# Crystals of three elements: mean nearest-neighbour distance, density of states near the Fermi level and formation energy

For 11 crystals of three elements, the mean nearest-neighbour distance, density of states near the Fermi level and formation energy given below were calculated at the vdW-DF3-opt1 level using Quantum ESPRESSO.

| crystal | structure | mean nearest-neighbour distance (Å) | DOS within 0.2 eV of the Fermi level (states/eV per atom) | formation energy (eV/atom) |
|---|---|---|---|---|
| Ge2Sb2Te5 | P-3m1 | 2.942 | 0.110 | −0.09 |
| TaV2Ge6 | C222 | 2.587 | 0.514 | −0.21 |
| CdSn4Te5 | I4 | 3.086 | 0.097 | −0.31 |
| TaNb2Ge6 | C222 | 2.661 | 0.395 | −0.34 |
| Cd2TeSe | P4/nmm | 2.815 | 0.356 | −0.35 |
| Zr2TaGe6 | C222 | 2.711 | 0.312 | −0.48 |
| TaNbSi | Fmmm | 2.601 | 0.639 | −0.55 |
| LaAlGa | P-6m2 | 2.784 | 0.645 | −0.61 |
| HfTaSi | Fmmm | 2.649 | 0.548 | −0.64 |
| ZrCuN2 | P3m1 | 2.006 | 0.938 | −0.74 |
| Sc2GeS | R-3m | 2.651 | 0.308 | −1.51 |

Among the crystals listed, CdSn4Te5 has the largest mean nearest-neighbour distance (3.086 Å) and ZrCuN2 the smallest (2.006 Å). As a rule, though not without exception, the crystals with a higher density of states near the Fermi level show a smaller mean nearest-neighbour distance. The tendency does not hold for LaAlGa compared with TaV2Ge6. Although the density of states near the Fermi level of LaAlGa is higher, 0.645 states/eV per atom as opposed to 0.514 states/eV per atom, its mean nearest-neighbour distance of 2.784 Å is larger than the 2.587 Å of TaV2Ge6.